Table of maximum atomic spin moment and volume per atom for crystals of three elements

Maximum atomic spin moment and volume per atom were calculated for 7 crystals of three elements with LDA+U in the unnamed plane-wave code and are collected below.

```
crystal     structure  max. spin moment of an atom (μB)  volume per atom (Å³)
Ga2CoO4        spinel                             2.459                 10.10
DyNiSb   half-Heusler                             4.904                 19.88
V2CoO4         spinel                             2.458                 10.27
CoNi2O4        spinel                             2.295                  9.57
ErRh3C          Pm-3m                             2.973                 13.56
Fe2CoO4        spinel                             3.930                 10.58
Al2CoO4        spinel                             2.442                  9.26
```

The largest volume per atom belongs to DyNiSb (19.88 Å³) and the smallest to Al2CoO4 (9.26 Å³). Where the volume per atom is larger, the maximum atomic spin moment is mostly larger too. V2CoO4 vs Ga2CoO4: the volume per atom of V2CoO4 is larger (10.27 Å³ vs 10.10 Å³), its maximum atomic spin moment smaller (2.458 μB vs 2.459 μB). Contrary to the trend.